### Films with (11-20) faces: electron affinity, minimum direct gap and ionisation energy

The following table gathers the electron affinity, minimum direct gap and ionisation energy of 11 films with (11-20) faces. All values come from calculations with PBE0@PBE, carried out in GPAW. All crystal structures had first been relaxed with PBE, and the calculations were then carried out on those structures.

| crystal | crystal structure | film | electron affinity (eV) | minimum direct gap (eV) | ionisation energy (eV) |
|---|---|---|---|---|---|
| GaAlAs2(11-20) | – | 10 Å, As at the surface | 3.8 | 2.358 | 5.9 |
| CsGeBr3(11-20) | R3m | 4.0 Å | 2.1 | 4.527 | 6.7 |
| ZnCdSe2(11-20) | P3m1 | 6.3 Å | 3.4 | 3.436 | 6.9 |
| AlN(11-20) | wurtzite | 9.4 Å | 2.2 | 4.911 | 7.1 |
| CdHgS2(11-20) | R3m | 6.3 Å | 3.9 | 2.813 | 6.8 |
| NaYF4(11-20) | R-3m | 7.9 Å | 0.9 | 9.047 | 9.9 |
| AlAs(11-20) | wurtzite | 16.2 Å | 3.2 | 3.020 | 6.1 |
| LaLuO3(11-20) | P3m1 | 5.6 Å | 1.0 | 5.172 | 5.8 |
| BeCdTeSe(11-20) | P3m1 | 12.5 Å | 3.4 | 2.985 | 6.3 |
| GaAlN2(11-20) | P3m1 | 9.5 Å | 2.9 | 4.204 | 7.1 |
| SrPbCl4(11-20) | – | 8 Å, Pb at the surface | 2.1 | 5.545 | 7.7 |

In the table, NaYF4(11-20) has the largest minimum direct gap and GaAlAs2(11-20) the smallest, with values of 9.047 eV and 2.358 eV respectively. In most cases, a crystal with a larger minimum direct gap has a smaller electron affinity, though this should be read as a tendency rather than a strict rule. Looking closely, ZnCdSe2(11-20) and AlAs(11-20) do not fit the pattern. The minimum direct gap is 3.436 eV for ZnCdSe2(11-20) and 3.020 eV for AlAs(11-20), while the electron affinity is 3.4 eV for ZnCdSe2(11-20) and 3.2 eV for AlAs(11-20), so the electron affinity of ZnCdSe2(11-20) is larger. Splitting the table into the 3 crystals that contain cadmium and those that do not, we find mean values of the minimum direct gap of 3.078 eV and 4.848 eV respectively.